### Minimum direct gaps of crystals that contain titanium, calculated

We calculated minimum direct gaps for 13 crystals that contain titanium. The runs used PBEsol in GPAW. Results are in the table. The crystal structures were relaxed beforehand with PBE. The mean atomic mass is not a calculated result. It follows from the formula.

| crystal | mean atomic mass (u) | minimum direct gap (eV) |
|---|---|---|
| BaTi2PbO6 (Pmm2) | 54 | 2.6 |
| ZrHf2TiO8 (P-42m) | 52 | 3.4 |
| Sr2TiSnO6 (I4/m) | 44 | 2.9 |
| BaSrTi2O6 (Fm-3m) | 42 | 1.7 |
| TiSnO4 (Pnc2) | 38 | 2.8 |
| ZrTiO4 (I4_1/amd) | 34 | 3.2 |
| TiGeO3 (P4mm) | 34 | 2.7 |
| Zr2TiSiO8 (I-4m2) | 32 | 3.5 |
| Ti2N2O (Cc) | 28 | 1.4 |
| Ti3N2O3 (Cmc2_1) | 27 | 1.7 |
| TiO2 (Pbcn) | 27 | 2.7 |
| TiO2 (C222_1) | 27 | 3.2 |
| TiSi2O6 (C2/c) | 22 | 3.4 |

Zr2TiSiO8 has the largest minimum direct gap in the table, at 3.5 eV. Ti2N2O has the smallest, at 1.4 eV. The minimum direct gap does not follow the mean atomic mass in any clear way in this set.